## Computed density and volume per atom of crystals that contain titanium

Calculated density and volume per atom are given here for 13 crystals that contain titanium. The method is SevenNet-l3i5, and the program is SevenNet.

```
crystal     structure  density (g/cm³)  volume per atom (Å³)
Hf2TiMoO8        P2/m              7.2                  12.1
Ti4CoNiCu2       P4mm              6.4                  14.1
ZrTiS4       P2_12_12              3.5                  21.0
Hf3Ti2N5         Immm             10.6                  11.0
Ti2CrN3          Immm              5.6                   9.3
Ti3Al2Cu         P2/m              4.7                  15.5
TiNbGe4          F222              7.3                  16.3
TiTa2C3         P-3m1             11.3                  10.9
TiZn        CsCl type              6.0                  15.6
ZrTiS4         P2_1/m              3.8                  19.4
HfTi3O8            Pm              3.5                  18.0
Hf2TiSnO8        Immm              7.4                  12.2
Sr2HfTiO6      P4/mmm              6.2                  13.2
```

Crystals with a higher density mostly have a smaller volume per atom. The rule has exceptions. Compare TiNbGe4 with Ti2CrN3. The density of TiNbGe4 is higher: 7.3 g/cm³ against 5.6 g/cm³. The volume per atom of TiNbGe4 is larger: 16.3 Å³ against 9.3 Å³. The atoms of TiNbGe4 weigh 71.88 u on average. Those of Ti2CrN3 weigh 31.63 u. This is why TiNbGe4 is denser, even with more room per atom. Density is the mean atomic mass divided by the volume per atom.